The table lists the density of states near the Fermi level, Fermi velocity, density and lattice parameter a of 11 crystals with the bcc structure, calculated with AM05 in VASP.

| crystal | DOS within 0.2 eV of the Fermi level (states/eV per atom) | mean Fermi velocity (×10⁵ m/s) | density (g/cm³) | a (Å) |
|---|---|---|---|---|
| Ag | 0.279 | 13.74 | 10.7 | 3.2249 |
| Li | 0.484 | 8.33 | 0.6 | 3.4466 |
| Rb | 0.900 | 7.36 | 1.6 | 5.6704 |
| Ta | 1.294 | 6.15 | 17.0 | 3.2789 |
| Nb | 1.484 | 5.70 | 8.7 | 3.2807 |
| Pd | 1.234 | 4.95 | 12.1 | 3.0780 |
| Ru | 1.853 | 3.84 | 12.3 | 3.0114 |
| Ba | 1.247 | 3.83 | 3.7 | 4.9548 |
| Ti | 2.171 | 3.10 | 4.8 | 3.2107 |
| Co | 1.565 | 3.00 | 9.3 | 2.7603 |
| Sr | 1.210 | 2.77 | 2.8 | 4.7196 |

Of all entries, Ta has the highest density and Li the lowest: 17.0 g/cm³ and 0.6 g/cm³. The density tends to be lower where the lattice parameter a is larger. Counterexample: Ta and Co. Lattice parameter a: 3.2789 Å and 2.7603 Å. Density: 17.0 g/cm³ and 9.3 g/cm³. So Ta has the larger lattice parameter a and yet the higher density. Though Ta and Nb differ little in lattice parameter a (3.2789 Å against 3.2807 Å), their densities differ clearly (17.0 g/cm³ against 8.7 g/cm³).